Calculated density of states at the Fermi level and minimum optical phonon frequency for crystals of space group P4/mmm

For 16 crystals of space group P4/mmm I give here the density of states at the Fermi level and minimum optical phonon frequency. The values come from my own calculations with PBE, run in the unnamed plane-wave code. Unlike the other columns, the mean atomic mass comes from the formula and not from any calculation.

```
crystal	DOS at the Fermi level (states/eV per atom)	mean atomic mass (u)	min. optical phonon at Γ (cm⁻¹)
WMoO6	0.047	47.0	-408
La2AlFeO6	0.263	45.7	72
TiAlBi2O6	0.308	58.9	-123
BaCaNb2O6	0.270	45.9	-89
WSO6	0.633	39.0	-708
BaSnSO2	0.142	64.0	-114
AlGaFe2	1.127	52.1	204
Sc2TiAlO6	0.346	26.1	-201
BaSnTeO2	0.353	83.1	-126
Cs2ZrCl2F4	0.414	56.0	-36
Mn6GaAuC2	0.623	62.0	92
BaSnSeO2	0.215	73.4	-121
CrWO6	0.429	41.5	-563
Sr2ZrVO6	0.261	41.3	-210
Y2TiAlO6	0.327	34.9	-113
Cs2ZrI2F4	0.515	76.3	-98
```

I find no clear connection between density of states at the Fermi level and minimum optical phonon frequency among these crystals. WSO6 and Mn6GaAuC2 have nearly the same density of states at the Fermi level, 0.633 states/eV per atom and 0.623 states/eV per atom, but clearly different minimum optical phonon frequencies: −708 cm⁻¹ and 92 cm⁻¹. In the series BaSnSO2 0.142 states/eV per atom, BaSnSeO2 0.215 states/eV per atom, BaSnTeO2 0.353 states/eV per atom a single element is replaced by the next one down its group each time, and each replacement raises the density of states at the Fermi level. The phonon frequencies below follow the usual convention: an imaginary frequency is printed as a negative number. A single negative value is enough to show that this form of the structure is not stable. I cannot tell from these calculations whether every one of these crystals can be made. Some are known only on paper.